### Table of gap between filled and empty levels and maximum atomic spin moment for point defects in crystals that contain boron

I calculated the gap between filled and empty levels and maximum atomic spin moment of 7 point defects in crystals that contain boron with HSEsol, using VASP 6.6.1, and collected the results in the following table. The atomic positions and cell shapes came from an earlier relaxation with r2SCAN.

| crystal | crystal structure | defect | gap between filled and empty levels (eV) | max. spin moment of an atom (μB) |
|---|---|---|---|---|
| Li3BN2 | P4_2/mnm | Si-doped, cell of 24 atoms | 1.208 | 0.148 |
| RbMgBO3 | P6_3/mmc | Mg vacancy, cell of 35 atoms | 0.117 | 0.132 |
| BN | zinc blende | B vacancy, cell of 53 atoms | 1.102 | 0.486 |
| Sr3BPO3 | P6_3/mmc | 12.5% S | 0.000 | 0.011 |
| TlBS3 | P2_1/c | 25% Si | 1.126 | 0.240 |
| B4C | R-3m | B vacancy (next to 6 B), cell of 59 atoms | 0.332 | 0.117 |
| AlBN2 | P3m1 | 25% Si | 0.582 | 0.139 |

Of all the crystals in the table, Si-doped Li3BN2 had the largest gap between filled and empty levels (1.208 eV), and Sr3BPO3 with 12.5% S had the smallest gap between filled and empty levels (0.000 eV). When the crystals were compared, those with a larger maximum atomic spin moment mostly also had a larger gap between filled and empty levels. The trend was broken by the B vacancy in BN and Si-doped Li3BN2: although the maximum atomic spin moment of the B vacancy in BN (0.486 μB) was larger than that of Si-doped Li3BN2 (0.148 μB), its gap between filled and empty levels (1.102 eV) was smaller than that of Si-doped Li3BN2 (1.208 eV). The mean gap between filled and empty levels was 0.964 eV for the 3 crystals that contain nitrogen and 0.394 eV for the remaining ones.